We calculated the ionisation energy and minimum direct gap of 11 sheets that contain bismuth with r2SCAN+D4, using VASP 6.6.1, and collect the results in the table below. Structural relaxation had been carried out separately with PBE+D3(BJ) before the properties were computed.

```
crystal               form  ionisation energy (eV)  minimum direct gap (eV)
Bi2Se3        single layer                    6.19                     1.58
BiSb3Te6          2 layers                    4.79                     0.58
Bi4Te3S3          2 layers                    5.25                     0.30
Bi2S3         single layer                    6.65                     1.76
BiSb3Te3Se3   single layer                    5.18                     0.77
Bi2TeSe2      single layer                    6.16                     1.73
Bi2Te2S           3 layers                    5.14                     0.61
Bi2Te3            3 layers                    5.01                     0.66
Bi3SbTe6      single layer                    5.43                     1.34
BiClO         single layer                    7.77                     3.92
Bi2Sb4Te3Se6      2 layers                    5.35                     0.70
```

A larger minimum direct gap is, for most of the crystals, accompanied by a higher ionisation energy. For Bi2Te3 and Bi4Te3S3 the trend is reversed: Bi2Te3 has the larger minimum direct gap of the two (0.66 eV against 0.30 eV), while its ionisation energy is lower (5.01 eV against 5.25 eV).